# Computed values of net spin moments per atom for crystals of four elements

The table lists the net spin moments per atom of 15 crystals of four elements, as calculated with r2SCAN in VASP. The crystal structures were relaxed beforehand with PBE+U. The column of mean atomic masses is taken from the formulas and does not stem from the calculations.

```
crystal,structure,net moment per atom (μB),mean atomic mass (u)
Mg2AlNiO5,Ima2,0.111,23.8
K2Fe2Si2O7,P-31m,0.615,27.5
VFeO3F,Cmc2_1,0.000,29.0
KVNiO4,R-3,0.000,30.4
BaMnB2O6,R-3c,0.300,31.0
Sr2Ca2Mn9O17,C2,1.233,34.1
Zr2CdFe2F14,C2/m,0.000,35.4
TlFeSi3O8,P-1,0.000,36.3
Cr3Ga2InO9,Cmcm,0.600,36.9
Ti4V2Ag3O13,C2/m,0.136,37.5
Sr2Mn2GeO7,P-42_1m,0.667,39.1
BaSr2Mn3O9,P6_3/mmc,0.000,41.4
Ca2NiWO6,P2_1/c,0.200,41.9
MnCuAgO3,Pnna,0.500,45.7
Ba2SrV2O7,I4/mmm,0.000,48.0
```

The mean atomic mass and the net spin moment per atom do not appear to be related in any clear way here. Averaged over the 5 crystals that contain manganese, the net spin moment per atom is 0.540 μB. For the other crystals the average is 0.166 μB.